For 14 point defects in crystals that contain platinum, the maximum gap near the Fermi level and distance to the site's neighbours listed here were calculated with PBEsol, using VASP.

| crystal | crystal structure | defect | max. gap near the Fermi level (eV) | mean distance to neighbours (Å) |
|---|---|---|---|---|
| LiPt2S3 | R-3m | 12.5% Co | 0.354 | 2.194 |
| PtS | P4_2/mmc | 6.25% P | 0.521 | 2.291 |
| ScPtSb | half-Heusler | Au-doped, cell of 24 atoms | 0.568 | 2.789 |
| K2PtC2 | P-3m1 | Cu-doped, cell of 30 atoms | 0.675 | 1.879 |
| Pt3Se5S | – | N-doped, sheet, cell of 36 atoms | 0.757 | 2.087 |
| PtSeS | – | N-doped, sheet, cell of 36 atoms | 0.758 | 2.094 |
| PtN2 | Pa-3 | Au-doped, cell of 24 atoms | 0.766 | 2.146 |
| PtSe2 | – | 25% In, sheet | 0.790 | 2.712 |
| Pt4TeSe3S4 | – | 25% Ga, sheet | 0.816 | 2.538 |
| PtSn2Se5S | – | 16.7% In, sheet | 0.868 | 2.713 |
| ZrPtSi | half-Heusler | Sb-doped, cell of 24 atoms | 1.328 | 2.716 |
| Pt2SnS6 | – | Se-doped, sheet, cell of 27 atoms | 1.369 | 2.616 |
| Rb2PtCl6 | Fm-3m | Ba-doped, cell of 36 atoms | 1.651 | 3.355 |
| Cs2PtH6 | Fm-3m | Fe-doped, cell of 36 atoms | 1.875 | 1.592 |

The maximum gap near the Fermi level ranges from 0.354 eV for LiPt2S3 with 12.5% Co to 1.875 eV for Fe-doped Cs2PtH6. Here the maximum gap near the Fermi level and the distance to the site's neighbours appear to vary independently of each other.